### Calculated shear modulus and Poisson's ratio of crystals that contain nickel

The shear modulus and Poisson's ratio in this table belong to 10 crystals that contain nickel and result from calculations with MACE-MPA-0 in MACE.

| crystal | structure | shear modulus (GPa) | Poisson's ratio |
|---|---|---|---|
| FeNi2Pt | Pm | 93.62 | 0.30 |
| Ni4Si3Ge | Pm | 70.30 | 0.30 |
| Ni7Pd | P2/m | 90.28 | 0.31 |
| Ni2CuSn | Pmmm | 62.04 | 0.31 |
| TiAl2Ni | Heusler | 58.56 | 0.33 |
| Fe2CoNi | Cmmm | 56.34 | 0.34 |
| NiCu4Ag | Cm | 44.97 | 0.35 |
| NiPtSi | half-Heusler | 50.81 | 0.37 |
| Fe4Ni3 | C2/m | 50.49 | 0.38 |
| AlNiWMo | F-43m | 39.34 | 0.41 |

As the shear modulus rises, the Poisson's ratio tends to fall. Ni7Pd does not fit this tendency: its shear modulus is higher than that of Ni4Si3Ge (90.28 GPa against 70.30 GPa), yet its Poisson's ratio is higher, 0.31 against 0.30. Of all entries, FeNi2Pt shows the highest shear modulus (93.62 GPa) and AlNiWMo the lowest (39.34 GPa).